Here are 12 point defects in crystals that contain germanium with their maximum shift of a host atom and outward shift of the neighbours. The values were calculated with PBEsol, using GPAW.

\begin{tabular}{lrrrr}
\hline
crystal & crystal structure & defect & max. shift of a host atom (Å) & mean outward shift of neighbours (Å) \\
\hline
GeO2 & Pnnm & O vacancy, −1\% biaxial strain in the (100) plane, cell of 23 atoms & 0.12 & -0.1 \\
GeSnTe2 & P4/mmm & Sn vacancy, cell of 31 atoms & 0.07 & 0.0 \\
GeSn3O8 & Pmmm & Sn vacancy (site 1 of 3), cell of 23 atoms & 0.05 & 0.0 \\
Ge7Sn & P3m1 & Sn-on-Ge antisite (site 3 of 7), cell of 32 atoms & 0.14 & 0.1 \\
SiGe & Amm2 & Si vacancy (next to 3 Ge and 1 Si), +1.5\% biaxial strain in the (10-10) plane, cell of 31 atoms & 0.32 & -0.1 \\
Si3Ge4Sn & Pmm2 & Sn-on-Ge antisite (next to 2 Si and 2 Sn), cell of 32 atoms & 0.13 & 0.1 \\
Si3Ge5 & R3m & Si vacancy (site 3 of 3), cell of 31 atoms & 0.66 & -0.3 \\
Si2GeC & P3m1 & Si-on-Ge antisite (site 2 of 2), cell of 32 atoms & 0.04 & 0.0 \\
Si3Ge3N8 & C2 & N vacancy (site 3 of 4), cell of 27 atoms & 0.28 & -0.1 \\
Nb3Ge & Pm-3n & Nb-on-Ge antisite, cell of 32 atoms & 0.03 & 0.0 \\
Si3Ge7 & R3m & Si vacancy (site 3 of 3), cell of 39 atoms & 1.65 & -0.5 \\
Ge7C & C2/m & C vacancy, cell of 31 atoms & 1.68 & -0.2 \\
\hline
\end{tabular}

The C vacancy in Ge7C has the largest maximum shift of a host atom in the table, at 1.68 Å. The smallest maximum shift of a host atom belongs to the Nb-on-Ge antisite in Nb3Ge, at 0.03 Å. As a rough guide, the crystals whose outward shift of the neighbours is larger are mostly the ones whose maximum shift of a host atom is smaller. An example that does not fit is the Sn-on-Ge antisite in Ge7Sn, whose outward shift of the neighbours of 0.1 Å is larger than the 0.0 Å of the Sn vacancy in GeSnTe2, while its maximum shift of a host atom, at 0.14 Å, is larger than the 0.07 Å of the Sn vacancy in GeSnTe2. Likewise, the Sn-on-Ge antisite in Si3Ge4Sn has a larger outward shift of the neighbours than the Sn vacancy in GeSn3O8 (0.1 Å and 0.0 Å), but the maximum shift of a host atom of the Sn-on-Ge antisite in Si3Ge4Sn is larger than that of the Sn vacancy in GeSn3O8, with 0.13 Å against 0.05 Å.